Calculated volume per atom and formation energy of crystals of space group Pm

The following table collects volume per atom and formation energy for 20 crystals of space group Pm. These are calculated values, obtained with SevenNet-l3i5 using SevenNet. We should keep in mind that the mean atomic mass is taken from the formula. It is not a calculated result.

| crystal | volume per atom (Å³) | formation energy (eV/atom) | mean atomic mass (u) |
|---|---|---|---|
| GeSn5N8 | 16.52 | 0.2322 | 55.59 |
| Co3CuAg2Ir6 | 13.81 | 0.1283 | 134.12 |
| Si3Ge11Sn2 | 24.50 | 0.0553 | 70.04 |
| Si3GeSn2P8 | 24.66 | -0.0053 | 45.86 |
| MnCoBiSb3 | 22.48 | -0.0454 | 114.69 |
| Ga3In5Sb5P3 | 30.12 | -0.1533 | 92.81 |
| AlGa2BAs2N2 | 15.03 | -0.1892 | 44.39 |
| SiGe5N8 | 12.33 | -0.2541 | 35.95 |
| Ni2Pd2Si3Ge | 14.05 | -0.4643 | 60.89 |
| Ni8Si7Ge | 12.35 | -0.4904 | 46.17 |
| Ta2WCN2 | 11.56 | -0.5294 | 97.63 |
| PdPt3Si3Ge | 15.74 | -0.6128 | 106.07 |
| Pt8Si5Ge3 | 16.06 | -0.6163 | 119.93 |
| Al3InAsN3 | 14.30 | -0.6454 | 39.09 |
| ZrPt3Si4 | 16.38 | -0.6554 | 98.60 |
| Al4CoNiPt2 | 13.46 | -0.8127 | 76.96 |
| Nb3S2O2 | 17.46 | -1.4523 | 53.55 |
| Hf4TeS3O20 | 16.52 | -2.1702 | 44.92 |
| Zr3TiSe2O6 | 15.58 | -2.6017 | 47.96 |
| HfTi2GeO8 | 17.60 | -2.7438 | 39.57 |

Of all the crystals listed, Ga3In5Sb5P3 has the largest volume per atom, at 30.12 Å³. The smallest volume per atom belongs to Ta2WCN2, at 11.56 Å³. Knowing the formation energy of a crystal here tells us little about its volume per atom. On average, the volume per atom is 21.89 Å³ for the 3 crystals that contain tin and 16.17 Å³ for the rest.